## Bismuth-doped crystals: density of states near the Fermi level and distance to the site's neighbours

Listed here are 8 bismuth-doped crystals with their density of states near the Fermi level and distance to the site's neighbours, as calculated with GFN1-xTB in tblite 0.8.0.

| crystal | crystal structure | defect | DOS within 0.4 eV of the Fermi level (states/eV per atom) | mean distance to neighbours (Å) |
|---|---|---|---|---|
| Si3Ge6Sn | R3m | Bi-doped, cell of 30 atoms | 0.17 | 2.725 |
| Ge7Sn | R3m | Bi-doped, cell of 32 atoms | 0.14 | 2.676 |
| Si4Ge3Sn | P3m1 | Bi-doped, cell of 32 atoms | 0.19 | 2.672 |
| Si3Ge4Sn | P3m1 | Bi-doped, cell of 32 atoms | 0.15 | 2.666 |
| Si2Ge5Sn | P3m1 | Bi-doped, cell of 32 atoms | 0.14 | 2.656 |
| SiGe6C | P3m1 | Bi-doped, cell of 32 atoms | 0.18 | 2.647 |
| Si6SnC | R3m | Bi-doped, cell of 32 atoms | 0.29 | 2.587 |
| SiGe4C5 | Cm | Bi-doped, cell of 30 atoms | 0.13 | 2.264 |

The density of states near the Fermi level ranges from 0.13 states/eV per atom for Bi-doped SiGe4C5 to 0.29 states/eV per atom for Bi-doped Si6SnC. The density of states near the Fermi level does not follow the distance to the site's neighbours in any clear way here.